The ionisation energy and minimum direct gap of 10 sheets that contain calcium are given below. Each value is a calculated result. The calculations used HSE06@PBE in GPAW. A separate relaxation with PBE+D3(BJ) gave the crystal structures.

```
crystal	form	ionisation energy (eV)	minimum direct gap (eV)
CaBiS2F	single layer	5.1	1.2
CaAsTe3	3 layers	5.8	1.2
CaPb3I8	single layer	6.8	3.9
CaCdBr4	3 layers	8.1	4.4
CaCdH4O4	3 layers	5.9	4.4
CaH2O2	3 layers	6.2	5.3
CaCdCl4	single layer	9.0	5.5
CaHBr	single layer	7.4	5.6
CaMgCl4	2 layers	9.1	6.9
CaCl2	parallel, Cl over a deeper Cl	9.0	7.3
```

- CaAsTe3 has an ionisation energy of 5.8 eV, and CaCdH4O4 one of 5.9 eV. These are nearly equal. The minimum direct gap is 1.2 eV for CaAsTe3 but 4.4 eV for CaCdH4O4.
- The minimum direct gap mostly grows with the ionisation energy. A few crystals may break this pattern.
- Compare CaPb3I8 with CaCdH4O4. The ionisation energy is higher for CaPb3I8, at 6.8 eV against 5.9 eV. The minimum direct gap of CaPb3I8, 3.9 eV, is nevertheless smaller than that of CaCdH4O4, 4.4 eV.
- The mean minimum direct gap is 6.6 eV for the 3 crystals that contain chlorine. It is 3.7 eV for the others.